For 10 crystals of two elements, the table shows density and volume per atom. These are results of LDA calculations run in VASP. Unlike the other columns, mean atomic mass follows from the formula alone.

| crystal | structure | density (g/cm³) | volume per atom (Å³) | mean atomic mass (u) |
|---|---|---|---|---|
| Ga2O3 | R-3c | 6.6 | 9.5 | 37 |
| ZnAg3 | Cu3Au type | 10.5 | 15.4 | 97 |
| Ta2H | C222 | 16.1 | 12.4 | 121 |
| CrB | Cmcm | 6.6 | 8.0 | 31 |
| ZrN | rock salt | 7.5 | 11.6 | 53 |
| LiC | Immm | 1.5 | 10.7 | 9 |
| WC | rock salt | 16.0 | 10.2 | 98 |
| WP | zinc blende | 9.3 | 19.1 | 107 |
| PbO | NiAs type | 10.9 | 16.9 | 112 |
| ReB2 | P6_3/mmc | 12.9 | 8.9 | 69 |

The tendency is for the mean atomic mass to be higher in crystals whose density is higher. One exception: ReB2 has a higher density than WP, 12.9 g/cm³ against 9.3 g/cm³, but a lower mean atomic mass, 69 u against 107 u. More room per atom makes WP less dense than ReB2: 19.1 Å³, compared with 8.9 Å³. That outweighs the greater mean atomic mass of WP, since density is mean atomic mass divided by volume per atom. Ta2H has the highest density in the table, at 16.1 g/cm³, and LiC the lowest, at 1.5 g/cm³. Measured volumes are usually slightly larger than those from LDA, so the calculated densities are a little high.